A table of change in volume per atom and distance to the site's neighbours for point defects in crystals that contain niobium

What follows is a table of 8 point defects in crystals that contain niobium together with their change in volume per atom and distance to the site's neighbours. The values are not measured but calculated, using PBE+D3(BJ) as implemented in GPAW.

| crystal | crystal structure | defect | change in volume (%) | mean distance to neighbours (Å) |
|---|---|---|---|---|
| NbCl4 | C2/m | S-doped, cell of 30 atoms | 0.21 | 2.3486 |
| Nb2W2Se5S3 | P3m1 | 6.67% Cl | −0.36 | 2.5132 |
| NbMoSe3S | P3m1 | 16.7% Ta | 0.11 | 2.5194 |
| NbWTeS3 | P3m1 | Cl-doped, cell of 24 atoms | 2.17 | 2.5511 |
| NbS2 | R3m | 4.17% Cl | 0.39 | 2.5535 |
| NbVW2S8 | Pmm2 | 6.25% As | −0.05 | 2.6255 |
| NbWTe2Se2 | P3m1 | Mo-doped, cell of 24 atoms | −0.08 | 2.6365 |
| Nb2Mo2Se3S5 | P3m1 | 16.7% Sb | 0.41 | 2.9952 |

- Of the crystals listed, Cl-doped NbWTeS3 has the largest change in volume per atom, 2.17 %, and Nb2W2Se5S3 with 6.67% Cl the smallest, at −0.36 %.
- If one sets the distance to the site's neighbours against the change in volume per atom, no consistent pattern emerges for these crystals.
- The 4 crystals that contain selenium have a mean change in volume per atom of 0.02 %, whereas the others average 0.68 %.